## Results for crystals that contain fluorine: maximum atomic spin moments

Using the unnamed code at the r2SCAN level, the maximum atomic spin moments were computed for 13 crystals that contain fluorine, and the table below reports them. Structural relaxation was carried out earlier with PBEsol, and the relaxed structures served as input for these calculations. While the other values are calculated, the mean atomic mass is simply obtained from the chemical formula.

```
crystal,max. spin moment of an atom (μB),mean atomic mass (u)
SmCoBiF (P4/nmm),5.55,109.3
KNaMnF4 (I4mm),4.13,27.6
K2MnCoF6 (P4/mmm),4.11,30.6
KCrF3 (I4/mcm),3.25,29.6
NaCrF4 (Cmmm),2.36,25.2
Cs3V2CrF12 (Amm2),2.35,43.4
Mo2F5 (C2/c),2.12,41.0
Cs3CeF6 (Fm-3m),0.93,65.3
K3CeF6 (Fm-3m),0.92,37.1
LiCu2F5 (Cmcm),0.78,28.6
BaCuF4 (Cmc2_1),0.78,46.1
CeTl3F6 (Fm-3m),0.78,86.7
K2RhF6 (P-3m1),0.59,32.8
```

The mean atomic mass gives little indication of the maximum atomic spin moment here, since the two do not follow each other in any clear way. Looking at the maximum atomic spin moment column, SmCoBiF stands at the top with 5.55 μB, whereas K2RhF6, at 0.59 μB, has the smallest maximum atomic spin moment of the table. A mean maximum atomic spin moment of 0.88 μB is found for the 3 crystals that contain cerium, and one of 2.60 μB for the remaining crystals.